Volume per atom and maximum zone-centre phonon frequency without LO shift calculated for crystals of two elements

The following table reports calculated volume per atom and maximum zone-centre phonon frequency without LO shift for 14 crystals of two elements, obtained with r2SCAN in GPAW 26.7.0.

```
crystal     structure  volume per atom (Å³)  max. phonon at Γ, no LO shift (cm⁻¹)
YPt3       Cu3Au type                  17.2                                   194
AlAs        rock salt                  18.3                                   173
AgSn        NiAs type                  23.1                                   184
InIr3      Cu3Au type                  15.5                                   202
YPb3       Cu3Au type                  28.6                                   118
IrSi2        fluorite                  15.3                                   310
In2Pt    antifluorite                  21.8                                   137
Al2Ru          I4/mmm                  13.8                                   452
MgC2             C2/c                  12.2                                  1941
TaAl3          I4/mmm                  15.7                                   367
LiAl3      Cu3Au type                  16.0                                   375
NaGe3      Cu3Au type                  19.1                                   229
NbC         rock salt                  11.2                                   502
NbH            I4/mmm                  10.0                                  1693
```

Of all entries, the volume per atom is largest for YPb3, at 28.6 Å³, and smallest for NbH, at 10.0 Å³. A higher maximum zone-centre phonon frequency without LO shift is, for most of the crystals, accompanied by a smaller volume per atom. This trend is not without exceptions. LiAl3 has a higher maximum zone-centre phonon frequency without LO shift than InIr3 (375 cm⁻¹ against 202 cm⁻¹), yet its volume per atom is larger (16.0 Å³ against 15.5 Å³).